## Table of defect formation energy and maximum shift of a host atom for hydrogen interstitials in crystals that contain oxygen

For each of 17 hydrogen interstitials in crystals that contain oxygen, the table gives the defect formation energy and maximum shift of a host atom as calculated with PET-OMat-S in UPET 0.3.1.

```
crystal    crystal structure                                                                     defect  defect formation energy (eV)  max. shift of a host atom (Å)
ZrHfSe2O2               Pmm2                                           H interstitial, cell of 25 atoms                          -0.1                          0.536
YTaSi2O8               I-4m2                                           H interstitial, cell of 37 atoms                           0.6                          0.516
Ga2CdO4               spinel                                           H interstitial, cell of 29 atoms                           1.3                          0.471
LiNbO3                   R-3                                           H interstitial, cell of 41 atoms                           0.1                          0.375
Mg4NbAlO8                I-4                                           H interstitial, cell of 29 atoms                           0.5                          0.327
IrO2                P4_2/mnm                                           H interstitial, cell of 25 atoms                           0.2                          0.293
SnO2                P4_2/mnm                                           H interstitial, cell of 25 atoms                           0.2                          0.291
MgZnCdO3                  Cm  H interstitial, +1% biaxial strain in the (11-20) plane, cell of 25 atoms                           1.2                          0.284
YScTa2O8                  P2                                           H interstitial, cell of 25 atoms                           1.1                          0.251
BaSrTi2O6               P4mm                                           H interstitial, cell of 31 atoms                           0.8                          0.247
GeO2                P4_2/mnm                                           H interstitial, cell of 25 atoms                           0.9                          0.227
YTaO4                   P2/c                                           H interstitial, cell of 25 atoms                           1.4                          0.224
AlBiO3                   R3c                                           H interstitial, cell of 41 atoms                           1.1                          0.223
SiO2                P4_2/mnm                                           H interstitial, cell of 25 atoms                           2.8                          0.179
MgO                rock salt                                           H interstitial, cell of 33 atoms                           3.7                          0.132
HfSiO4                I4_1/a                                           H interstitial, cell of 25 atoms                           2.5                          0.128
AlAgO2              P6_3/mmc                                           H interstitial, cell of 33 atoms                           1.4                          0.077
```

The defect formation energy ranges from -0.1 eV for the H interstitial in ZrHfSe2O2 to 3.7 eV for the H interstitial in MgO. A larger maximum shift of a host atom mostly goes with a lower defect formation energy in these crystals. Counter to this, the H interstitial in Ga2CdO4 combines a larger maximum shift of a host atom than the H interstitial in BaSrTi2O6 (0.471 Å against 0.247 Å) with a higher defect formation energy (1.3 eV against 0.8 eV). Crystals that contain silicon (3 in the table) average 2.0 eV in defect formation energy, against 1.0 eV for the others.

The defect energies given are for neutral defects, with atoms exchanged with the pure elements.